Computed mean nearest-neighbour distance and density for crystals that contain zirconium

This table brings together 11 crystals that contain zirconium and reports their mean nearest-neighbour distance and density, which we compute with PET-MAD-S 1.6 in UPET 0.3.1. The calculations play no part in the mean atomic mass, which the formula already gives.

<table>
<tr><th>crystal</th><th>structure</th><th>mean atomic mass (u)</th><th>mean nearest-neighbour distance (Å)</th><th>density (g/cm³)</th></tr>
<tr><td>MgZrN2</td><td>R-3m</td><td>35.89</td><td>2.240</td><td>5.2</td></tr>
<tr><td>Zr2HfTiO8</td><td>Cm</td><td>44.73</td><td>2.009</td><td>5.5</td></tr>
<tr><td>ZrTeH2O6</td><td>R-3</td><td>31.68</td><td>1.558</td><td>5.7</td></tr>
<tr><td>ZrTiGe</td><td>Cmcm</td><td>70.57</td><td>2.673</td><td>6.3</td></tr>
<tr><td>Zr2CN</td><td>Pnnm</td><td>52.12</td><td>2.308</td><td>6.9</td></tr>
<tr><td>ZrHf2TiO8</td><td>Cmm2</td><td>52.01</td><td>2.019</td><td>7.2</td></tr>
<tr><td>Zr3Sn</td><td>I4/mmm</td><td>98.10</td><td>3.063</td><td>7.3</td></tr>
<tr><td>Zr2HfN4</td><td>Imma</td><td>59.57</td><td>2.118</td><td>7.4</td></tr>
<tr><td>ZrTiTa2Si3Ge</td><td>Pm</td><td>82.23</td><td>2.568</td><td>8.3</td></tr>
<tr><td>Zr4HfN5</td><td>I4/m</td><td>61.34</td><td>2.274</td><td>8.4</td></tr>
<tr><td>Zr2WMo3N6</td><td>Cm</td><td>61.52</td><td>2.176</td><td>9.4</td></tr>
</table>

- As a rule, the crystals with the higher mean atomic mass also show the larger mean nearest-neighbour distance.
- One exception involves Zr2WMo3N6 and Zr2CN. Although Zr2WMo3N6 has the higher mean atomic mass, with 61.52 u against 52.12 u, its mean nearest-neighbour distance of 2.176 Å is smaller than that of Zr2CN, 2.308 Å.
- The comparison of ZrHf2TiO8 with MgZrN2 gives a further counterexample. Here ZrHf2TiO8 has the higher mean atomic mass (52.01 u against 35.89 u), and its mean nearest-neighbour distance nonetheless is smaller (2.019 Å against 2.240 Å).
- The mean nearest-neighbour distance ranges from 1.558 Å for ZrTeH2O6 to 3.063 Å for Zr3Sn.